The numbers below are calculated, not measured: density and Debye temperature for 7 crystals of space group P2/m, obtained with MEAM in LAMMPS 22 Jul 2025.

```
crystal   density (g/cm³)  elastic Debye temperature (K)
NiPt7               20.26                          253.0
CoCu5                8.86                          367.5
Fe2CoNi              8.33                          399.2
Fe3Co2Ni             8.21                          419.0
Ni5Pd                9.44                          429.2
Al7Co                3.36                          453.9
MnFe3                7.79                          466.8
```

In this set, NiPt7 has the highest density, 20.26 g/cm³, and Al7Co the lowest, 3.36 g/cm³. As a rough rule, crystals with a higher density here tend to have a lower Debye temperature, though not in every case. For Ni5Pd and Fe2CoNi, the density is 9.44 g/cm³ and 8.33 g/cm³, and the Debye temperature is 429.2 K and 399.2 K. Here the crystal with the higher density has the higher Debye temperature, against the tendency. Averaged over the 4 crystals that contain cobalt, the density comes to 7.19 g/cm³, compared with 12.50 g/cm³ for the remaining ones.